Listed below are 13 point defects in crystals that contain titanium. For each, the outward shift of the neighbours and maximum shift of a host atom were obtained by calculation with SevenNet-l3i5 in SevenNet.

```
crystal      crystal structure                                                                 defect  mean outward shift of neighbours (Å)  max. shift of a host atom (Å)
HfTi3CN3                   R3m                                    Ti-on-Hf antisite, cell of 32 atoms                                   0.0                           0.03
HfTi2N3                   P2/m                              N vacancy (site 3 of 4), cell of 23 atoms                                   0.1                           0.09
ZrHf2TiO8                   Cm                      Ti-on-Hf antisite (site 2 of 2), cell of 36 atoms                                   0.0                           0.13
Ti2AlCu                   Pmmm                                    Ti-on-Cu antisite, cell of 32 atoms                                   0.0                           0.14
Ti3PtSi4                    Pm                                    Ti-on-Pt antisite, cell of 32 atoms                                   0.0                           0.27
HfTiO4                    P2_1                                    Hf-on-Ti antisite, cell of 24 atoms                                   0.1                           0.16
TiAlCu                    P3m1                                    Cu-on-Ti antisite, cell of 27 atoms                                   0.0                           0.04
Ti3Al2Mo3C4               P3m1                             Ti vacancy (site 2 of 3), cell of 47 atoms                                   0.0                           0.18
TiSi5C6                   P3m1                                           Ti vacancy, cell of 47 atoms                                   0.5                           1.10
TiIrO4                 P-42_1m                                           Ti vacancy, cell of 23 atoms                                   0.1                           0.24
SrTiO3                  I4/mcm                                    Ti-on-Sr antisite, cell of 40 atoms                                  −0.1                           0.63
HfTi2C3                  P-3m1                                           Ti vacancy, cell of 23 atoms                                   0.1                           0.10
TiSi2                     Fddd  Ti vacancy, +2.4% biaxial strain in the (001) plane, cell of 35 atoms                                  −0.1                           0.17
```

The maximum shift of a host atom ranges from 0.03 Å for the Ti-on-Hf antisite in HfTi3CN3 to 1.10 Å for the Ti vacancy in TiSi5C6. A relation between the outward shift of the neighbours and the maximum shift of a host atom is not apparent from these data. The mean maximum shift of a host atom is 0.51 Å over the 3 crystals that contain silicon and 0.17 Å over the remaining ones.